## Crystals that contain copper: maximum atomic spin moments

HSE06 calculations in the unnamed code give the maximum atomic spin moments of the 21 crystals that contain copper listed here. Relaxation of the structures was done separately, with PBEsol. The mean atomic mass is not a calculated result but follows from the formula.

```
crystal        structure  max. spin moment of an atom (μB)  mean atomic mass (u)
CuSiO3                Cm                             0.675                  27.9
Co3Ni2Cu3           P2/m                             1.966                  60.6
GaInCuO4             R3m                             0.780                  44.6
AlGaCo2Cu2Ru2       P4mm                             1.796                  68.0
CuPb2TeO6           I4/m                             0.763                  70.2
MgCdCu2O4             Pm                             0.762                  41.0
ZnCuSi2O6             Cm                             0.638                  28.1
LaGdCuO4            I4mm                             6.860                  60.5
Ba2SmCu3O7          Pmmm                             4.921                  56.0
GaCuO2              P3m1                             0.106                  41.3
Cr2CuO4           spinel                             2.381                  33.1
GdScCuO4            Cmcm                             6.867                  47.1
Mn2FeCuO6             R3                             3.896                  32.5
Al2CuO4           spinel                             0.660                  25.9
Co3Ni4Cu            P2/m                             2.150                  59.4
Ga2CuO4           spinel                             0.641                  38.1
MnCuO2              C2/m                             3.355                  37.6
MgZnCdCuO4            Pm                             0.758                  41.2
CoCu8             I4/mmm                             1.958                  63.0
In2CuSnO6          P-6m2                             0.803                  50.8
HfCu           CsCl type                             0.312                 121.0
```

No clear link between maximum atomic spin moment and mean atomic mass appears in these data. The maximum atomic spin moment is largest for GdScCuO4 and smallest for GaCuO2, at 6.867 μB and 0.106 μB.